We calculated the minimum direct gap, ionisation energy and electron affinity of 12 single layers with PBEsol, using GPAW, and collected the results in the table below. The calculations were carried out on structures relaxed with PBE.

```
crystal	minimum direct gap (eV)	ionisation energy (eV)	electron affinity (eV)
Zr2TeSe3	0.3	5.72	5.5
Sb4Te2Se3S	0.7	5.22	4.8
Sb2Te3	0.8	4.98	4.3
BiSb3Te4Se2	0.9	5.17	4.6
GeBiSbSe4	1.0	5.59	4.9
SnBi2Te4	1.0	5.19	4.5
ZrHf2SeS5	1.0	6.14	5.2
Bi4Se3S3	1.2	6.17	5.3
VReS4	1.3	5.69	4.6
ZnAu2SiS4	1.7	5.15	3.5
Ga3Se2S	2.0	5.95	4.0
GeSnO2	2.8	5.00	2.5
```

In general, a higher ionisation energy went together with a larger electron affinity, although not in every case. Against this tendency, the ionisation energy of Ga3Se2S (5.95 eV) exceeded that of Sb4Te2Se3S (5.22 eV), while the electron affinity of Ga3Se2S, at 4.0 eV, was smaller than that of Sb4Te2Se3S, at 4.8 eV. Despite a similar ionisation energy, 4.98 eV for Sb2Te3 and 5.00 eV for GeSnO2, their electron affinity differed markedly, at 4.3 eV and 2.5 eV. The mean ionisation energy was 5.71 eV among the 7 crystals that contain selenium and 5.20 eV among the others.